### Crystals that contain gallium, density and effective hole mass from calculation

Listed are 11 crystals that contain gallium with their density and effective hole mass, as calculated with LDA in GPAW. LDA usually gives volumes slightly smaller than measured, and so densities slightly too high.

| crystal | density (g/cm³) | hole mass (mₑ) |
|---|---|---|
| Ga4SbAsP2 (I-4) | 5.0 | 0.124 |
| AlGa3Te2Se2 (P3m1) | 5.1 | 0.161 |
| GaB3As4 (P-43m) | 5.4 | 0.206 |
| GaBAsP (R3m) | 4.7 | 0.220 |
| Ga2BP3 (I-4m2) | 4.0 | 0.232 |
| Al2GaInN4 (P-42m) | 5.3 | 0.503 |
| Al5GaAsPN4 (P3) | 3.8 | 0.527 |
| AlGaS3 (R3c) | 3.7 | 0.586 |
| GaBiTeO6 (P312) | 7.4 | 0.609 |
| YAl2GaN4 (P3m1) | 4.6 | 0.821 |
| Al2GaInO6 (R3) | 5.8 | 1.760 |

The density of these crystals shows no clear dependence on their effective hole mass. Of the crystals listed, GaBiTeO6 has the highest density (7.4 g/cm³) and AlGaS3 the lowest density (3.7 g/cm³). Averaged over the 4 crystals that contain phosphorus, the density is 4.4 g/cm³, compared with 5.3 g/cm³ for the rest.